# Computed Young's modulus and longitudinal speed of sound of crystals that contain copper

We calculate the Young's modulus and longitudinal speed of sound of 10 crystals that contain copper with PBEsol, using the unnamed code, and collect the results in the table below. The formula fixes the mean atomic mass, so this column is not a calculated result.

```
crystal      structure  mean atomic mass (u)  Young's modulus (GPa)  longitudinal speed of sound (km/s)
In2CuAsSe2       I-4m2                  87.7                     62                               3.993
CdCu2SiSe4        Ama2                  72.9                     51                               4.005
MgZnAlCuTe4        I-4                  86.3                     52                               3.889
BaSrCu2S2F2       P4mm                  56.8                     90                               4.665
Al3CuAs2Se2      P-4m2                  56.5                     87                               5.251
CuAuGe2          P-3m1                 101.4                     81                               3.858
CuInS2           I-42d                  60.6                     72                               4.803
Cu5Ag           P4/mmm                  70.9                    134                               4.810
Sc3CuO           Pm-3m                  42.9                    169                               6.694
Sr2Cu2SeSF2       P4mm                  56.4                     90                               4.614
```

Sc3CuO gives the highest Young's modulus, 169 GPa. At the other end, CdCu2SiSe4 gives 51 GPa. In most cases a higher longitudinal speed of sound comes with a higher Young's modulus.

A case that does not fit is the comparison of CdCu2SiSe4 (longitudinal speed of sound 4.005 km/s, Young's modulus 51 GPa) with CuAuGe2 (longitudinal speed of sound 3.858 km/s, Young's modulus 81 GPa), where the higher longitudinal speed of sound is accompanied by a lower Young's modulus. CuInS2 and Sr2Cu2SeSF2 contradict the tendency too. The longitudinal speed of sound is 4.803 km/s for CuInS2 and 4.614 km/s for Sr2Cu2SeSF2, so CuInS2 has the higher longitudinal speed of sound, yet the Young's modulus of CuInS2, at 72 GPa, is lower than the value of 90 GPa for Sr2Cu2SeSF2.